Overview of substitution energy and change in volume per atom in arsenic-doped crystals

This table collects 15 arsenic-doped crystals. Their substitution energy and change in volume per atom were calculated with UPET 0.3.1 at the PET-MAD-S 1.6 level.

```
crystal,crystal structure,defect,substitution energy (eV),change in volume (%)
Si5Ge,C2/m,"As-doped, cell of 24 atoms",0.167,-0.1
CdTe,wurtzite,"As-doped, cell of 36 atoms",1.185,-1.2
ZnTe,zinc blende,"As-doped, cell of 32 atoms",1.017,-1.4
Si2GeC,R3m,"As-doped, cell of 32 atoms",-0.065,5.1
SiGe,Pmma,"As-doped, cell of 32 atoms",0.295,0.2
Ge,P6_3/mmc,"As-doped, cell of 32 atoms",0.414,0.6
InAg6Sn,P4/mmm,"As-doped, cell of 32 atoms",0.238,-0.7
Pb3SeS2,P-3m1,"As-doped, cell of 24 atoms",1.456,0.3
SiGe2Sn3,P3m1,"As-doped, cell of 24 atoms",0.413,-1.0
Si,diamond,"As-doped, cell of 54 atoms",0.016,0.1
RuO2,P4_2/mnm,"As-doped, cell of 24 atoms",0.206,-1.0
Si2Ge,P3m1,"As-doped, cell of 54 atoms",0.224,0.2
Al2Ga2SbP3,R3m,"As-doped, cell of 32 atoms",-1.047,-1.6
Sn,P6_3/mmc,"As-doped, cell of 36 atoms",0.229,-0.6
SiGe5,I-4m2,"As-doped, cell of 30 atoms",0.386,1.0
```

For these crystals, substitution energy and change in volume per atom vary largely independently of each other. Of all entries, As-doped Al2Ga2SbP3 has the smallest change in volume per atom and As-doped Si2GeC the largest, at -1.6 % and 5.1 % respectively.